Calculations were carried out with VASP at the PBEsol level for 19 crystals of space group Cm. The mean nearest-neighbour distance and density obtained are listed below. The column for the mean atomic mass is given by the formula and does not depend on the calculations.

```
crystal         mean nearest-neighbour distance (Å)  density (g/cm³)  mean atomic mass (u)
Pb2TeSe                                       3.099             8.36                 155.2
CdSnPbSe3                                     2.893             7.26                 112.5
AlIn5Sb6                                      2.769             5.47                 111.0
Al2In3Sb5                                     2.733             5.16                 100.7
GaCuHg2Se3S                                   2.401             6.91                 100.4
Sc3SbTe5Se                                    2.821             5.64                  97.4
Ga3In3Sb2As4                                  2.533             5.55                  91.4
Al5In3Bi2Sb4P2                                2.573             5.13                  90.4
Al2Ga4SbAs5                                   2.467             4.84                  69.1
AlIn3AsP3                                     2.449             4.54                  67.4
ZnCd3S4                                       2.424             4.73                  66.4
In6PN5                                        2.191             6.47                  65.8
Al2GaIn3As3N3                                 2.106             5.42                  61.2
Ni7IrSi8                                      2.284             7.06                  51.7
Si4GeSn2C3                                    2.039             4.72                  45.8
SiGe2Sn3N8                                    1.962             6.73                  45.8
VZn2AsO7                                      1.766             4.65                  33.5
Si9C                                          2.175             2.49                  26.5
Al5GaPN5                                      1.934             3.55                  25.5
```

A tendency is observed for the mean nearest-neighbour distance to be larger where the mean atomic mass is higher. A departure from this tendency is seen for GaCuHg2Se3S and Al5In3Bi2Sb4P2. Although the mean atomic mass of GaCuHg2Se3S (100.4 u) is higher than that of Al5In3Bi2Sb4P2 (90.4 u), its mean nearest-neighbour distance is smaller, at 2.401 Å against 2.573 Å. The mean nearest-neighbour distance ranges from 1.766 Å for VZn2AsO7 to 3.099 Å for Pb2TeSe.